# Values of gap between filled and empty levels and defect formation energy across point defects in crystals that contain cadmium

The table below lists the gap between filled and empty levels and defect formation energy of 11 point defects in crystals that contain cadmium, all calculated with PBEsol in the unnamed code.

```
crystal,crystal structure,defect,gap between filled and empty levels (eV),defect formation energy (eV)
ZnAl3GaCdO8,R3m,"Zn-on-Al antisite, cell of 28 atoms",0.000,5.744
Cd5HgSe5S,R3,"Se vacancy (site 3 of 3), cell of 23 atoms",0.598,2.276
Cd4SeS3,P3m1,"Se vacancy, cell of 31 atoms",1.107,2.597
MgZnCd2S4,Pm,"S vacancy (next to 3 Cd and 1 Mg), cell of 31 atoms",2.171,2.329
Mg2ZnCdO4,P3m1,"Mg-on-Cd antisite, cell of 32 atoms",1.340,-3.458
Ga4CdO7,C2/c,"O interstitial, cell of 25 atoms",1.859,1.616
BaSrCd4P4,C2/m,"Ba interstitial, cell of 31 atoms",0.000,1.078
HgCdSe2,Cm,"O interstitial, cell of 25 atoms",0.031,0.157
Cd5HgS6,P3m1,"S vacancy (site 2 of 6), cell of 35 atoms",0.835,2.762
CdS,zinc blende,"S vacancy, cell of 31 atoms",1.803,2.827
MgCdI4,–,"I vacancy (next to 2 Cd and 1 Mg), sheet, cell of 35 atoms",0.000,2.737
```

Of all the entries, the Zn-on-Al antisite in ZnAl3GaCdO8 has the highest defect formation energy, at 5.744 eV, and the Mg-on-Cd antisite in Mg2ZnCdO4 has the lowest, at -3.458 eV. In this table, the defect formation energy and the gap between filled and empty levels show no clear relation to each other.